A table of crystals that contain indium with their minimum direct gaps

We start from a table of 12 crystals that contain indium. The columns give the minimum direct gaps, which were obtained from PBE calculations run in VASP 6.6.1. The structures used here were relaxed beforehand with PBEsol. Unlike the other columns, the mean atomic mass was not calculated with the method above but worked out from the formula.

| crystal | structure | mean atomic mass (u) | minimum direct gap (eV) |
|---|---|---|---|
| LaLuIn2O6 | R32 | 64 | 2.81 |
| Sc2GaInN4 | R-3m | 41 | 2.27 |
| Sc2AlInN4 | R-3m | 36 | 2.11 |
| AlInP2 | R3m | 51 | 1.63 |
| Al2GaInP4 | R3m | 45 | 1.35 |
| YSc2In2N5 | Imm2 | 48 | 1.30 |
| Al3In2P5 | Imm2 | 47 | 1.28 |
| ScInCu2S4 | I-4 | 52 | 1.26 |
| VInC2 | R3m | 47 | 1.20 |
| Ga3InN4 | C2/m | 48 | 1.03 |
| Sc3In2N5 | I4/mmm | 43 | 0.56 |
| AlInSe3 | R3c | 76 | 0.41 |

Plotting mean atomic mass against minimum direct gap for this table would show a scatter without a clear trend. The largest minimum direct gap in the table belongs to LaLuIn2O6 (2.81 eV). The smallest belongs to AlInSe3 (0.41 eV).